# A table of bulk modulus, volume per atom and transverse speed of sound for crystals of space group P3m1

Below you will find 14 crystals of space group P3m1. Their bulk modulus, volume per atom and transverse speed of sound were calculated with PBE, and GPAW was the program used. Whether all of these crystals can be made is not something these calculations show. Some of them exist only on paper.

```
crystal    bulk modulus (GPa)  volume per atom (Å³)  transverse speed of sound (km/s)
Cd4TeSe2S                  42                  30.1                             1.668
MgZnBeTe3                  43                  28.7                             2.083
Mg3TeSeS                   43                  27.8                             2.236
GeSn                       45                  30.0                             2.166
Li3LaBiP                   45                  21.2                             2.368
GaInSbAs                   48                  29.7                             2.225
Zn2TeSe                    49                  26.4                             2.124
CdZnS2                     60                  22.9                             2.285
LaYS3                      61                  25.2                             1.749
Si3Sn                      68                  24.0                             3.524
AlGaBAs3                   76                  20.5                             3.257
Al3AsP2                    77                  21.8                             4.001
TaNbSi                    161                  17.7                             1.997
Si4SnC5                   188                  11.6                             6.003
```

Next, compare volume per atom and bulk modulus. In this table, a larger volume per atom usually goes along with a lower bulk modulus. Exceptions do occur, such as LaYS3 compared with Li3LaBiP. With 25.2 Å³ against 21.2 Å³, LaYS3 has the larger volume per atom, but its bulk modulus (61 GPa) is higher than that of Li3LaBiP (45 GPa). For a further exception, take GeSn and MgZnBeTe3. You would expect GeSn, with the larger volume per atom of 30.0 Å³ against 28.7 Å³, to follow the trend. Its bulk modulus, however, is higher: 45 GPa for GeSn compared with 43 GPa for MgZnBeTe3. A quick scan shows that the bulk modulus ranges from 42 GPa for Cd4TeSe2S up to 188 GPa for Si4SnC5.